# A survey of formation energy, volume per atom, elastic constant C11 and Debye temperature in crystals of space group P3m1

The table below lists the formation energy, volume per atom, elastic constant C11 and Debye temperature of 14 crystals of space group P3m1, all calculated with PET-OMat-S in UPET.

```
crystal    formation energy (eV/atom)  volume per atom (Å³)  C11 (GPa)  elastic Debye temperature (K)
ZrTaNbN3                       -1.229                 11.31        396                            440
Mg2HgAs2                       -0.305                 22.36         82                            184
Zr2HfCN2                       -1.567                 12.30        423                            574
Cd2HgSe2S                      -0.478                 28.90         71                            177
Zn3HgSeS3                      -0.591                 22.65         88                            255
ZnCdTe2                        -0.450                 32.89         59                            181
TiCo8W3                        -0.061                 12.06        390                            417
Co4NiRh                         0.055                 11.56        352                            482
InNiAgPd                        0.029                 16.71        112                            216
In3NiPd                        -0.303                 19.49        128                            260
In2Ni2Pd                       -0.183                 16.93        148                            244
ZrHfCN                         -1.271                 12.39        443                            544
Zn4TeS3                        -0.676                 22.39         95                            296
ZrTiRuN3                       -1.005                 10.50        455                            580
```

As a rule, crystals with a higher elastic constant C11 also tend to have a higher Debye temperature, though the tendency is not strict. The tendency breaks down for In2Ni2Pd and Zn4TeS3: In2Ni2Pd has the higher elastic constant C11 of the two (148 GPa against 95 GPa), yet its Debye temperature (244 K) is lower than that of Zn4TeS3 (296 K). If we separate out the 4 crystals that contain zirconium, their mean Debye temperature comes to 534 K, while the rest average 271 K.